For 7 crystals of space group P6/mmm that contain oxygen we calculated the density and volume per atom with PBE in VASP 6.6.1, and the table collects the results. We didn't compute the mean atomic mass. It is set by the formula of each crystal.

<table>
<tr><th>crystal</th><th>density (g/cm³)</th><th>mean atomic mass (u)</th><th>volume per atom (Å³)</th></tr>
<tr><td>Be3CdO4</td><td>4.0</td><td>25</td><td>10.52</td></tr>
<tr><td>LaO4</td><td>5.7</td><td>41</td><td>11.86</td></tr>
<tr><td>Bi2TeO3</td><td>8.9</td><td>99</td><td>18.47</td></tr>
<tr><td>Sb2O</td><td>7.0</td><td>87</td><td>20.56</td></tr>
<tr><td>HgO</td><td>8.5</td><td>108</td><td>21.04</td></tr>
<tr><td>Bi3O</td><td>9.4</td><td>161</td><td>28.34</td></tr>
<tr><td>Ge2Te3O</td><td>4.0</td><td>91</td><td>37.30</td></tr>
</table>

In general, a higher mean atomic mass comes with a higher density in this table, with some exceptions. Not every pair fits. For Ge2Te3O the mean atomic mass is 91 u and for LaO4 it is 41 u, so Ge2Te3O is ahead there. Its density, however, is lower: 4.0 g/cm³ for Ge2Te3O, 5.7 g/cm³ for LaO4. Why is Ge2Te3O less dense than LaO4 when its atoms are heavier? They take up more room (37.30 Å³ per atom against 11.86 Å³), and density is mean atomic mass over volume per atom. That fully accounts for it. As a rule, PBE gives slightly larger volumes than measured, and therefore slightly lower densities.